Calculated elastic constant C33, Poisson's ratio and longitudinal speed of sound of crystals of four elements

This section collects the elastic constant C33, Poisson's ratio and longitudinal speed of sound of 7 crystals of four elements. Every value was obtained from BEEF-vdW calculations carried out in VASP 6.6.1.

\begin{tabular}{lrrrr}
\hline
crystal & structure & C33 (GPa) & Poisson's ratio & longitudinal speed of sound (km/s) \\
\hline
Al4Co2RhRu & I4/mmm & 333.30 & 0.2371 & 7.0 \\
Al4Co2AgRu & I4/mmm & 203.22 & 0.2709 & 6.3 \\
BaYSe2F & P4/mmm & 135.18 & 0.2588 & 4.4 \\
CaBiAsO6 & P312 & 107.14 & 0.2835 & 5.2 \\
MgSnPbTe3 & P3m1 & 60.45 & 0.2699 & 3.3 \\
AlGaIn2Sb4 & P-4m2 & 58.68 & 0.2660 & 3.7 \\
Mg2AlAgSe4 & I-42m & 56.27 & 0.3383 & 4.2 \\
\hline
\end{tabular}

The elastic constant C33 ranges from 56.27 GPa for Mg2AlAgSe4 to 333.30 GPa for Al4Co2RhRu. On the whole, the longitudinal speed of sound follows the elastic constant C33, with crystals of higher elastic constant C33 mostly showing a higher longitudinal speed of sound. The trend does not hold for every pair. For MgSnPbTe3 the elastic constant C33 is 60.45 GPa, higher than the 56.27 GPa of Mg2AlAgSe4, but the longitudinal speed of sound of MgSnPbTe3 is 3.3 km/s, which is lower than the 4.2 km/s found for Mg2AlAgSe4.